# Table of band gap, net spin moment per atom and mean nearest-neighbour distance for crystals of 5 elements

This entry collects band gap, net spin moment per atom and mean nearest-neighbour distance for 8 crystals of 5 elements. None of the values is measured: I calculated all of them in the unnamed code with rVV10.

| crystal | structure | band gap (eV) | net moment per atom (μB) | mean nearest-neighbour distance (Å) |
|---|---|---|---|---|
| Mn2Ge2TeSe2S | Pm | 0.0 | 1.2 | 2.638 |
| TiAl2GaSb2As2 | Pmm2 | 0.0 | 0.1 | 2.601 |
| TiAl2GaSb2As2 | P-4m2 | 0.0 | 0.1 | 2.594 |
| V2Sn2TeSeS6 | P3m1 | 0.0 | 0.2 | 2.544 |
| MnCrAl2Cl4O4 | Fmm2 | 0.3 | 0.6 | 2.049 |
| CuH12C4I2N20 | P4nc | 0.4 | 0.0 | 1.257 |
| CuH12C4N20Cl2 | P4nc | 0.7 | 0.0 | 1.241 |
| CuH12C4N20F2 | P4nc | 0.9 | 0.0 | 1.219 |

A mean net spin moment per atom of 0.0 μB for the 3 crystals that contain copper stands against a mean of 0.4 μB for all others. A larger net spin moment per atom mostly goes with a larger mean nearest-neighbour distance in this table. Compare MnCrAl2Cl4O4 and TiAl2GaSb2As2 (Pmm2). Although the net spin moment per atom of MnCrAl2Cl4O4 (0.6 μB) is larger than that of TiAl2GaSb2As2 (Pmm2) (0.1 μB), the mean nearest-neighbour distance of MnCrAl2Cl4O4 (2.049 Å) is smaller than that of TiAl2GaSb2As2 (Pmm2) (2.601 Å).